Below are 11 crystals that contain lead. The columns give their mean nearest-neighbour distances. These values come from PBEsol+D3(BJ) calculations in SIESTA 5.4.2. The mean atomic mass is not a calculated result. It follows from the formula.

| crystal | structure | mean nearest-neighbour distance (Å) | mean atomic mass (u) |
|---|---|---|---|
| CsPbCl3 | cubic perovskite | 3.0208 | 89 |
| CdPbTe2 | P3m1 | 2.8606 | 144 |
| HgPbTeSe | P6_3mc | 2.7929 | 154 |
| Sr3PbO | Pm-3m | 2.7343 | 97 |
| Zn3Pb3Te5S | P3m1 | 2.7302 | 124 |
| CsPbF3 | cubic perovskite | 2.5887 | 79 |
| MgPbP2 | I-42d | 2.5407 | 73 |
| Mg2SiPbP4 | I-4 | 2.3613 | 51 |
| Ba2PbO4 | I4/mmm | 2.2618 | 78 |
| BaSrPb2O6 | Imm2 | 2.2531 | 74 |
| SiGe2PbN4O2 | P1 | 1.7848 | 47 |

Crystals with a larger mean nearest-neighbour distance mostly have a higher mean atomic mass as well. This is a tendency, not a strict rule. Compare CsPbCl3 with HgPbTeSe. The mean nearest-neighbour distance is larger for CsPbCl3, at 3.0208 Å against 2.7929 Å. The mean atomic mass of CsPbCl3, 89 u, is nevertheless lower than that of HgPbTeSe, 154 u. CsPbCl3 has the largest mean nearest-neighbour distance in the table, at 3.0208 Å. SiGe2PbN4O2 has the smallest, at 1.7848 Å.